Films with (001) faces compared by electron affinity and ionisation energy

Calculations with PBE in Quantum ESPRESSO give the electron affinity and ionisation energy of the 8 films with (001) faces collected in the table. The geometries were not relaxed with the method used here but beforehand with PBEsol.

```
crystal       crystal structure              film  electron affinity (eV)  ionisation energy (eV)
LiCl(001)             rock salt            15.4 Å                    1.11                     7.1
ZrO2(001)                rutile             6.5 Å                    2.47                     6.5
Sc2AlN3(001)             I4/mmm            19.5 Å                    2.99                     3.1
LuN(001)              rock salt            14.1 Å                    3.12                     3.3
Si(001)                 diamond   8.2 Å, H-capped                    3.67                     5.2
Sn(001)                 diamond  16.3 Å, H-capped                    4.47                     4.5
CdS(001)              rock salt            10.8 Å                    4.74                     5.1
MnO2(001)                  Pnma             9.2 Å                    6.10                     6.5
```

Knowing the electron affinity of a crystal in this table tells us little about its ionisation energy.